# Calculated maximum atomic orbital moment and maximum atomic spin moment for crystals of space group P-3m1

Let us work through a set of 6 crystals of space group P-3m1. Their maximum atomic orbital moment and maximum atomic spin moment were calculated with VASP at the rVV10+SOC level and are listed below. All crystal structures were first relaxed with rVV10, and the calculations were then done on those structures. The mean atomic mass needs no calculation of the electronic structure. The formula is enough to give it.

| crystal | mean atomic mass (u) | max. orbital moment of an atom (μB) | max. spin moment of an atom (μB) |
|---|---|---|---|
| HfVS4 | 59.6 | 0.014 | 1.132 |
| HfVSe2S2 | 75.2 | 0.023 | 1.250 |
| Ga2CoS4 | 46.7 | 0.043 | 0.915 |
| CrGa2S4 | 45.7 | 0.020 | 3.186 |
| MnGa2S4 | 46.1 | 0.004 | 4.227 |
| HfVSe4 | 90.9 | 0.021 | 1.281 |

In most rows, the maximum atomic spin moment is smaller when the maximum atomic orbital moment is larger. This is a tendency rather than a strict rule. A departure from this is found for HfVSe4 and HfVS4. Although the maximum atomic orbital moment of HfVSe4 is larger (0.021 μB versus 0.014 μB), its maximum atomic spin moment is larger (1.281 μB versus 1.132 μB). Among the crystals, 3 contain vanadium. Their maximum atomic spin moment averages 1.221 μB, and that of the other crystals averages 2.776 μB.